Results for crystals that contain silicon: densities of states near the Fermi level

This entry gives the calculated densities of states near the Fermi level for 8 crystals that contain silicon, obtained with r2SCAN+rVV10 in VASP. The geometries rest on a prior relaxation with rev-vdW-DF2, a different method from the one used for the values. The calculations do not produce the mean atomic mass. The formula alone determines it.

```
crystal	structure	DOS within 0.2 eV of the Fermi level (states/eV per atom)	mean atomic mass (u)
CaSiTe3	R3m	0.677	90.2
BaSiN2	P-6m2	0.391	48.4
ZnSiN2	P-6m2	0.371	30.4
SiTe3O	Cm	0.284	85.4
Si2GeC3	P3m1	0.225	27.5
Si3GeC6	R3m	0.157	22.9
Si3Ge2C5	R3m	0.117	29.0
SiC	rock salt	0.116	20.0
```

Of all entries, CaSiTe3 has the highest density of states near the Fermi level (0.677 states/eV per atom) and SiC the lowest density of states near the Fermi level (0.116 states/eV per atom). Crystals with a higher density of states near the Fermi level tend to have a higher mean atomic mass as well, though not in every case. Compared with SiTe3O, BaSiN2 has a higher density of states near the Fermi level (0.391 states/eV per atom against 0.284 states/eV per atom) and still a mean atomic mass that is lower (48.4 u against 85.4 u). Among the crystals that contain carbon, 4 in number, the density of states near the Fermi level averages 0.154 states/eV per atom. Among the rest it averages 0.431 states/eV per atom.